I calculated the volume per atom and density of 16 crystals that contain carbon with r2SCAN, using GPAW 26.7.0, and the values are collected in the table below. Unlike the other columns, the mean atomic mass needs no calculation. The formula determines it.

| crystal | structure | mean atomic mass (u) | volume per atom (Å³) | density (g/cm³) |
|---|---|---|---|---|
| Hf2Nb2Mo2C5 | Cm | 72.2 | 12.29 | 9.76 |
| Si2SnC | Cm | 46.7 | 17.83 | 4.35 |
| Ti4Mo2CN | P-3m1 | 51.2 | 13.32 | 6.38 |
| Si6Ge5C | Cm | 45.3 | 19.13 | 3.93 |
| Si6GeC5 | P31m | 25.1 | 11.84 | 3.52 |
| TaNbCN | Pmm2 | 75.0 | 11.13 | 11.19 |
| VSiC2 | P6_3mc | 25.8 | 10.97 | 3.90 |
| RuWCN | P6_3mc | 77.7 | 10.51 | 12.29 |
| TaMo3C4 | Pm-3m | 64.6 | 10.55 | 10.16 |
| NbVC2 | R-3m | 42.0 | 10.13 | 6.88 |
| Li6SeC | P-6m2 | 16.6 | 13.42 | 2.05 |
| Si7C | P3m1 | 26.1 | 17.72 | 2.44 |
| ZrHfCN | P3m1 | 73.9 | 12.34 | 9.95 |
| Ge4SnC | I-4m2 | 70.2 | 20.59 | 5.66 |
| GeSn3C2 | P6_3mc | 75.5 | 19.72 | 6.36 |
| ZnBC | P-6m2 | 29.4 | 10.61 | 4.60 |

Of all the crystals here, RuWCN has the highest density, 12.29 g/cm³, and Li6SeC the lowest density, 2.05 g/cm³. As far as I can see, mean atomic mass and density tend to rise together here. I'd point out GeSn3C2 and TaMo3C4 as a counterexample. GeSn3C2 has a mean atomic mass of 75.5 u and TaMo3C4 one of 64.6 u, while their densities are 6.36 g/cm³ and 10.16 g/cm³, so the density of GeSn3C2 is lower. The reason GeSn3C2 comes out less dense than TaMo3C4, despite its heavier atoms, is the volume per atom. It is 19.72 Å³ for GeSn3C2 and 10.55 Å³ for TaMo3C4. The 4 crystals that contain nitrogen have a mean density of 9.95 g/cm³. For the others it is 5.30 g/cm³. I should add that these calculations say nothing about whether every one of these crystals can be made. Some are known only on paper.